In this table you will find 6 films that contain barium. I computed their ionisation energy and band gap with HSEsol, running VASP 6.6.1. These values rest on structures that had already been relaxed, using PBE rather than the present method.

```
crystal	crystal structure	film	ionisation energy (eV)	band gap (eV)
Ba2Sr3O5(001)	–	13 Å, Ba at the surface	3.207	2.17
BaYbPBr(11-20)	R3m	8.9 Å	3.854	1.83
BaSrH4(101)	P4/mmm	7.1 Å	4.794	2.70
BaMgAg2O4(001)	–	9 Å, Mg at the surface	6.316	1.89
BaCl2(110)	fluorite	12.9 Å	7.099	5.90
BaSnF6(11-20)	R-3	11.4 Å	10.992	7.19
```

On the whole, crystals with a larger band gap also have a higher ionisation energy, though the rule is not strict. Compare Ba2Sr3O5(001) and BaYbPBr(11-20). The band gap is 2.17 eV for Ba2Sr3O5(001) and 1.83 eV for BaYbPBr(11-20), the ionisation energy 3.207 eV and 3.854 eV. Here the crystal with the larger band gap has the lower ionisation energy, contrary to the trend. If we sort the table by band gap, BaYbPBr(11-20) comes at one end with 1.83 eV and BaSnF6(11-20) at the other with 7.19 eV.